The following values of change in volume per atom, distance to the site's neighbours, substitution energy and density of states near the Fermi level were calculated for 7 phosphorus-doped crystals that contain selenium with PBE, using VASP.

```
crystal     crystal structure                     defect  change in volume (%)  mean distance to neighbours (Å)  substitution energy (eV)  DOS within 0.4 eV of the Fermi level (states/eV per atom)
IrTeSe                     R3  P-doped, cell of 24 atoms                  -2.2                           2.4477                     -0.61                                                       0.61
PdPtTe2Se2                 Pm  P-doped, cell of 24 atoms                  -1.5                           2.3967                      0.46                                                       0.36
Pd2Te2SeS                  Pm  P-doped, cell of 24 atoms                  -1.5                           2.5250                      0.55                                                       0.42
PdSe2                    Pa-3  P-doped, cell of 24 atoms                  -1.4                           2.4194                     -0.15                                                       0.56
PdTeSe                   P3m1  P-doped, cell of 27 atoms                  -0.9                           2.4599                      0.61                                                       0.44
YSe                 rock salt  P-doped, cell of 32 atoms                  -0.2                           2.7434                     -0.30                                                       0.51
LaSe                rock salt  P-doped, cell of 32 atoms                  -0.1                           2.9571                      0.43                                                       0.61
```

Averaged over the 4 crystals that contain palladium, the density of states near the Fermi level is 0.45 states/eV per atom, against 0.58 states/eV per atom for the rest. Across the table, the substitution energy generally falls as the density of states near the Fermi level rises. The tendency does not hold for P-doped PdTeSe and P-doped PdPtTe2Se2. Although P-doped PdTeSe has the higher density of states near the Fermi level, 0.44 states/eV per atom compared with 0.36 states/eV per atom, its substitution energy of 0.61 eV is higher than the 0.46 eV of P-doped PdPtTe2Se2. Neutral defects are assumed throughout. The reference for exchanged atoms is the pure elements.